**Crystals of space group I4/mmm that contain oxygen: lattice parameter c and volume per atom**

The data set contains 11 crystals of space group I4/mmm that contain oxygen. For each, the lattice parameter c and volume per atom were calculated with PBEsol, using the unnamed code.

| crystal | c (Å) | volume per atom (Å³) |
|---|---|---|
| Sc2CuO4 | 10.7743 | 10.444 |
| Lu2CuO4 | 11.3238 | 11.576 |
| Y2CuO4 | 11.5643 | 12.071 |
| Nd2CuO4 | 11.7468 | 12.710 |
| Ce2CuO4 | 11.7645 | 12.907 |
| Gd2CuO4 | 11.7857 | 12.499 |
| Nd2NiO4 | 11.8582 | 12.402 |
| Bi2SeO2 | 12.1469 | 18.224 |
| Nd2MnO4 | 12.2600 | 13.039 |
| La2CuO4 | 12.5129 | 14.010 |
| Ca2CuCl2O2 | 14.9549 | 15.600 |

Bi2SeO2 shows the largest volume per atom in the set, 18.224 Å³, while Sc2CuO4 shows the smallest, 10.444 Å³. Crystals with a larger lattice parameter c tend to have a larger volume per atom as well, although the relation is not strict.

Nd2NiO4 and Nd2CuO4 run against the tendency: with a lattice parameter c of 11.8582 Å against 11.7468 Å, Nd2NiO4 has the larger lattice parameter c, whereas its volume per atom, 12.402 Å³ against 12.710 Å³, is smaller. A further exception concerns La2CuO4 and Bi2SeO2. La2CuO4 has the larger lattice parameter c (12.5129 Å against 12.1469 Å), yet its volume per atom is smaller (14.010 Å³ against 18.224 Å³).